Calculated density and volume per atom of crystals of three elements

For 16 crystals of three elements, the table reports the density and volume per atom as calculated with r2SCAN in the unnamed plane-wave code.

```
crystal           structure  density (g/cm³)  volume per atom (Å³)
Ga2SbP                   Pm            5.011                  24.2
Ni2SbAs               P-6m2            8.330                  15.7
KSbO2                  R-3m            4.827                  16.6
HfGeO4               P6_3mc            3.464                  25.2
Tl3AsSe3                R3m            7.279                  30.1
In2Cu3Au3              Amm2           12.751                  16.5
SrPt6B2              P6/mmm           14.093                  16.8
Cd3Ni3Au2              Pmmm           12.166                  15.5
In2AsP                  R3m            5.140                  27.1
Al3GaPt2              Pn-3m            8.715                  17.2
TiTaC2               P4/mmm            9.851                  10.7
SrSbO3     cubic perovskite            5.871                  14.6
CsAgF3               I4/mcm            5.636                  17.5
LiMn2O4              spinel            4.577                   9.4
HfTi2O5                  Cm            6.254                  11.8
HfCoSi2                Pmmm            8.864                  13.7
```

The table reveals no clear link between the volume per atom and the density. The density of a crystal equals its mean atomic mass divided by its volume per atom. With the mass in u and the volume in Å³, multiplying by 1.6605 gives the density in g/cm³.